Below, 10 crystals that contain cadmium are listed together with their density, band gap, effective electron mass and mean nearest-neighbour distance. All values were computed in VASP 6.6.1 with PBEsol.

```
crystal	density (g/cm³)	band gap (eV)	electron mass (mₑ)	mean nearest-neighbour distance (Å)
Sc4ZnCdSe8 (C2)	4.225	1.8	1.2	2.519
Mg3CdO4 (P-4m2)	4.009	1.7	0.3	2.006
KCdCuS2 (I-4m2)	4.303	0.9	0.2	2.687
MgZn3CdS5 (R3m)	3.910	1.6	0.2	2.351
GaInCdO4 (R3m)	6.692	0.6	0.1	2.040
ZnCd5S6 (R3)	4.771	1.2	0.1	2.439
ZnCd7S8 (Cm)	4.783	1.1	0.1	2.472
BeCd3TeSe3 (P3m1)	5.531	0.8	0.1	2.507
Mg2Zn2Cd4Te5Se3 (Pm)	5.216	0.7	0.1	2.617
MgAlGa3CdSe8 (R3m)	5.213	0.6	0.1	2.572
```

A larger band gap is, for most entries, accompanied by a lower density. Compared with MgZn3CdS5, Sc4ZnCdSe8 combines a larger band gap (1.8 eV versus 1.6 eV) with a higher density (4.225 g/cm³ versus 3.910 g/cm³), contrary to the tendency stated above. Calculations of this kind do not show whether all of these crystals can be made, and some of them exist only on paper.